For 19 zinc-doped crystals, change in volume per atom, maximum gap near the Fermi level and distance to the site's neighbours were calculated with PBEsol using VASP. The results are given below.

```
crystal      crystal structure                                                             defect  change in volume (%)  max. gap near the Fermi level (eV)  mean distance to neighbours (Å)
Na3Sb                 P6_3/mmc                                         Zn-doped, cell of 24 atoms                  −0.9                                0.27                            3.354
CdCu2SnTe4               I-42m                                         Zn-doped, cell of 32 atoms                   1.1                                0.37                            2.651
Al4Sb3As                 P-43m                                         Zn-doped, cell of 32 atoms                  −0.5                                0.67                            2.575
AlB2Sb3                   Imm2                                         Zn-doped, cell of 30 atoms                   2.4                                0.23                            2.534
AlInAs2                    R3m                                         Zn-doped, cell of 32 atoms                  −0.5                                0.45                            2.472
Al3SbAs2                 I-4m2                                         Zn-doped, cell of 30 atoms                  −0.3                                1.04                            2.465
Al5GaSb2As4                 Cm                                         Zn-doped, cell of 24 atoms                  −0.6                                0.61                            2.465
Cd4Se3S                    R3m                                         Zn-doped, cell of 32 atoms                  −1.4                                0.50                            2.427
Al2GaAsP2                 P3m1                                         Zn-doped, cell of 24 atoms                  −0.5                                1.08                            2.399
NaF                  rock salt                                         Zn-doped, cell of 32 atoms                   1.1                                4.32                            2.355
GaInP2                     R3m                                         Zn-doped, cell of 32 atoms                  −1.9                                0.79                            2.339
AlP                      I-4m2  Zn-doped, −2% biaxial strain in the (001) plane, cell of 32 atoms                  −0.1                                1.23                            2.337
MgCdSn2O6                   R3                                         Zn-doped, cell of 40 atoms                  −1.4                                1.75                            2.237
FeSbO3                     R3c                                         Zn-doped, cell of 30 atoms                  −5.3                                0.23                            2.072
Ga2O3                     R-3c                                         Zn-doped, cell of 40 atoms                   0.5                                2.48                            2.067
TaAlO4                    Cmmm                                         Zn-doped, cell of 24 atoms                   2.4                                2.08                            2.064
MgGa2O4                   Imma                                         Zn-doped, cell of 28 atoms                   0.6                                2.30                            2.056
ScAl2InO6                P-3m1                                         Zn-doped, cell of 30 atoms                   1.7                                2.77                            2.005
GaAl3N4                  P-43m                                         Zn-doped, cell of 32 atoms                   0.8                                3.05                            2.002
```

Mean maximum gap near the Fermi level: 0.51 eV for the 6 crystals that contain antimony, 1.78 eV for the remaining crystals. Maximum gap near the Fermi level and distance to the site's neighbours tend to move in opposite directions in this table. Compare Zn-doped Al3SbAs2 (maximum gap near the Fermi level 1.04 eV, distance to the site's neighbours 2.465 Å) with Zn-doped FeSbO3 (maximum gap near the Fermi level 0.23 eV, distance to the site's neighbours 2.072 Å). Here the crystal with the larger maximum gap near the Fermi level has the larger distance to the site's neighbours.